## Films that contain zinc: mean nearest-neighbour distance, ionisation energy and minimum direct gap

For each of 8 films that contain zinc, the table gives the mean nearest-neighbour distance, ionisation energy and minimum direct gap as calculated with LDA in Quantum ESPRESSO.

```
crystal,crystal structure,film,mean nearest-neighbour distance (Å),ionisation energy (eV),minimum direct gap (eV)
Zn5Se2S3(11-20),R3m,3.8 Å,2.2515,6.12,2.704
ZnO(100),P4_2/mnm,5.6 Å,1.8430,5.67,1.439
ZnCd2Te2S(010),Imm2,4.3 Å,2.5026,5.14,1.187
ZnCdO2(11-20),R3m,6.6 Å,1.9325,6.04,0.865
Zn3Hg2Te4Se(010),Imm2,8.7 Å,2.5759,5.05,0.783
ZnS(10-10),P6_3mc,4.3 Å,2.1579,5.08,0.700
MgZn2O3(100),C2/m,13.4 Å,2.0429,4.92,0.626
Zn3Hg3Cl2F10(100),–,"10 Å, Cl at the surface",2.0961,7.04,0.433
```

No clear link between the ionisation energy and the minimum direct gap appears in these data.